Density of states near the Fermi level and maximum atomic spin moment for crystals of three elements

Below are the density of states near the Fermi level and maximum atomic spin moment of 18 crystals of three elements. These were computed, not measured. We used LDA as run in VASP 6.6.1. We did not relax the structures here. That had been done earlier with PBEsol. The mean atomic mass was not a result of the calculations. It followed from the formula.

```
crystal    structure  DOS within 0.2 eV of the Fermi level (states/eV per atom)  mean atomic mass (u)  max. spin moment of an atom (μB)
Fe3TeO6           R3                                                      0.681                    39                               3.5
Mn2Ni3Pt3       P4mm                                                      1.142                   109                               3.3
MnNi2Sn      Heusler                                                      0.704                    73                               3.3
Mn2CoNi       P4/mmm                                                      1.109                    57                               3.0
Fe2CoPt2        I4mm                                                      0.967                   112                               2.8
Fe4Co3Pd       Im-3m                                                      1.218                    63                               2.7
Fe2CoAg         Cmmm                                                      0.696                    70                               2.6
FeCo3Si2        C2/m                                                      1.055                    48                               2.2
Mn3Ga2Fe3       Amm2                                                      1.082                    59                               1.7
MgFeO3           R-3                                                      0.552                    26                               1.7
Co2Cu3Ag          Pm                                                      0.895                    69                               1.5
Co4PtGe        P-6m2                                                      1.308                    84                               1.5
Co4NiGe        P-6m2                                                      1.394                    61                               1.4
Mn2SiGe         P2_1                                                      0.828                    53                               1.0
BaVSb2        I4/mmm                                                      0.805                   108                               0.9
SrRuO3        I4/mcm                                                      0.754                    47                               0.8
GaCo4Ge3          R3                                                      0.870                    65                               0.2
Co4GeSn        P-6m2                                                      1.336                    71                               0.0
```

The largest maximum atomic spin moment belonged to Fe3TeO6. It came to 3.5 μB. The smallest belonged to Co4GeSn, at 0.0 μB. Density of states near the Fermi level and maximum atomic spin moment showed no clear relation in this table. Among the crystals that contain germanium, 5 in all, the maximum atomic spin moment averaged 0.8 μB. The remaining crystals averaged 2.3 μB.